### Formation energies of crystals that contain bismuth

The 9 crystals that contain bismuth in this table are compared by formation energies. The calculations used PBE+rVV10L and were run in VASP. Unlike the calculated properties, the mean atomic mass requires nothing beyond the formula.

| crystal | structure | formation energy (eV/atom) | mean atomic mass (u) |
|---|---|---|---|
| Bi4As | I4/mmm | 0.14 | 182.17 |
| Bi5Sb3 | R3m | 0.00 | 176.27 |
| Bi2SbTe3 | P3m1 | -0.17 | 153.75 |
| BaAgBi | P6_3/mmc | -0.67 | 151.39 |
| BiSe | NiAs type | -0.17 | 143.98 |
| SnBiSbTe4 | R3m | -0.22 | 137.12 |
| Ba2Ag2BiAs | P-6m2 | -0.71 | 129.05 |
| Zn2BiBr | R3m | -0.14 | 104.91 |
| LiBiO3 | R-3c | -1.26 | 52.78 |

As a rule, a higher mean atomic mass goes with a higher formation energy, though not in every case. Compare BaAgBi (mean atomic mass 151.39 u, formation energy -0.67 eV/atom) with Zn2BiBr (mean atomic mass 104.91 u, formation energy -0.14 eV/atom). The mean atomic mass is higher for BaAgBi, but the formation energy is lower, contrary to the tendency.